Below are density of states near the Fermi level and substitution energy for 17 niobium-doped crystals. The values come from PBE calculations run in GPAW.

| crystal | crystal structure | defect | DOS within 0.4 eV of the Fermi level (states/eV per atom) | substitution energy (eV) |
|---|---|---|---|---|
| WMoN2 | P3m1 | Nb-doped, cell of 32 atoms | 0.417 | -1.754 |
| MoN | P6_3/mmc | Nb-doped, cell of 32 atoms | 0.435 | -1.452 |
| Mo5Si3 | P6_3/mcm | Nb-doped, cell of 32 atoms | 0.822 | -0.672 |
| WMoSi4 | P4/mmm | Nb-doped, cell of 24 atoms | 0.189 | -0.421 |
| TaB2 | P6/mmm | Nb-doped, +0.75% biaxial strain in the (0001) plane, cell of 24 atoms | 0.322 | -0.323 |
| Zr2BC | R-3m | Nb-doped, cell of 28 atoms | 0.370 | -0.082 |
| Sc3Ta3Cd2 | P-4m2 | Nb-doped, cell of 32 atoms | 0.924 | -0.081 |
| Ta | bcc | Nb-doped, cell of 32 atoms | 1.319 | -0.022 |
| TaSiC2 | P3m1 | Nb-doped, cell of 32 atoms | 0.258 | 0.004 |
| HfTiC2 | R-3m | Nb-doped, cell of 28 atoms | 0.172 | 0.015 |
| ZrTaC2 | R-3m | Nb-doped, cell of 28 atoms | 0.288 | 0.137 |
| Hf3Ge2 | P4/mbm | Nb-doped, cell of 30 atoms | 0.605 | 0.160 |
| Ti4Al3Ga | Pmmm | Nb-doped, cell of 32 atoms | 0.830 | 0.175 |
| TiTaRe2 | Heusler | Nb-doped, cell of 32 atoms | 0.507 | 0.234 |
| Hf4C3N | Pm-3m | Nb-doped, cell of 32 atoms | 0.207 | 0.702 |
| HfOs | R-3m | Nb-doped, +2% biaxial strain in the (111) plane, cell of 32 atoms | 0.225 | 1.077 |
| ZrTi2N3 | P-3m1 | Nb-doped, cell of 24 atoms | 0.389 | 1.198 |

Here the density of states near the Fermi level varies without a clear connection to the substitution energy.

For these energies, the defects carry no charge and atoms are exchanged with the pure elements.